### Calculated surface energy, mean nearest-neighbour distance and band gap for films with (11-20) faces

Below are surface energy, mean nearest-neighbour distance and band gap of 8 films with (11-20) faces. They come from PBE calculations run in Quantum ESPRESSO.

| crystal | crystal structure | film | surface energy (J/m²) | mean nearest-neighbour distance (Å) | band gap (eV) |
|---|---|---|---|---|---|
| MoN(11-20) | WC type | 10.1 Å | 1.9 | 2.134 | 0.000 |
| Ti(11-20) | P6/mmm | 11.4 Å | 2.1 | 2.669 | 0.000 |
| TaC(11-20) | P6_3/mmc | 5.6 Å | 2.4 | 2.086 | 0.000 |
| Ni3N(11-20) | P6_322 | 6.9 Å | 1.7 | 1.845 | 0.000 |
| InBP2(11-20) | P3m1 | 3.7 Å | 0.0 | 2.042 | 0.902 |
| GaAgSbCl(11-20) | R3m | 6.5 Å | 0.2 | 2.518 | 1.165 |
| Al4AsP3(11-20) | R3m | 3.9 Å | 0.7 | 2.320 | 2.190 |
| ZnBeO2(11-20) | P3m1 | 4.5 Å | 0.7 | 1.668 | 2.646 |

No clear pattern links the band gap to the mean nearest-neighbour distance in this set. For the mean nearest-neighbour distance, ZnBeO2(11-20) marks the low end of the table and Ti(11-20) the high end.